# Calculated elastic constant C11, mean nearest-neighbour distance and Young's modulus of crystals that contain magnesium

For 7 crystals that contain magnesium we have calculated the elastic constant C11, mean nearest-neighbour distance and Young's modulus with MEAM, using LAMMPS, and the results are collected in the following table.

| crystal | structure | C11 (GPa) | mean nearest-neighbour distance (Å) | Young's modulus (GPa) |
|---|---|---|---|---|
| MgAl7 | R-3m | 105.3 | 2.86 | 74.1 |
| LiMg7 | Im-3m | 43.8 | 3.08 | 45.2 |
| Li7Mg | Im-3m | 9.6 | 3.00 | 8.4 |
| LiMg2 | P-3m1 | 49.4 | 3.06 | 28.7 |
| Li3Mg5 | Im-3m | 28.8 | 3.02 | 30.5 |
| YMg | CsCl type | 64.8 | 3.26 | 57.3 |
| MgAl | R-3m | 76.9 | 3.01 | 61.2 |

The largest mean nearest-neighbour distance in the table belongs to YMg (3.26 Å), the smallest to MgAl7 (2.86 Å). For the crystals at hand, the Young's modulus does not follow the mean nearest-neighbour distance in any recognisable way. In mean nearest-neighbour distance, Li7Mg and MgAl are almost alike, at 3.00 Å and 3.01 Å. In Young's modulus they are not: Li7Mg has 8.4 GPa, MgAl has 61.2 GPa.